**Ionisation energy, minimum direct gap and electron affinity for a set of films that contain tantalum**

The values in the table come from HSE06@PBE calculations in GPAW and give the ionisation energy, minimum direct gap and electron affinity of 11 films that contain tantalum. A relaxation with PBE provides the crystal structures used here.

| crystal | crystal structure | film | ionisation energy (eV) | minimum direct gap (eV) | electron affinity (eV) |
|---|---|---|---|---|---|
| LiTaO3(0001) | R-3 | 19.3 Å | 7.9 | 6.348 | 1.7 |
| Ba2YTaO6(110) | Fm-3m | 6.0 Å | 6.1 | 3.628 | 2.5 |
| LuTaO4(010) | C2/c | 10.9 Å | 8.5 | 5.666 | 2.9 |
| Na2TaNbO6(11-20) | R-3 | 11.1 Å | 7.6 | 4.691 | 3.0 |
| TaNbO5(010) | P2_1/m | 9.6 Å | 7.4 | 4.159 | 3.4 |
| Li2TaNbO6(010) | Amm2 | 13.3 Å | 8.8 | 5.306 | 3.5 |
| Ta2O5(110) | Cmmm | 11.1 Å | 7.7 | 4.668 | 3.6 |
| TaSi2BiO8(100) | I-4m2 | 10.3 Å | 7.5 | 3.863 | 3.6 |
| TaBiO4(110) | I4_1/amd | 10.6 Å | 8.4 | 4.469 | 4.0 |
| MgTaNbO6(100) | P4_2nm | 9.5 Å | 9.2 | 4.830 | 4.3 |
| TaNO(001) | P2_1/c | 10.3 Å | 7.7 | 3.170 | 4.5 |

On the whole, the minimum direct gap rises with the ionisation energy, with some exceptions. The tendency does not hold for MgTaNbO6(100) and LiTaO3(0001). With 9.2 eV against 7.9 eV, MgTaNbO6(100) has the higher ionisation energy, yet its minimum direct gap is smaller: 4.830 eV against 6.348 eV.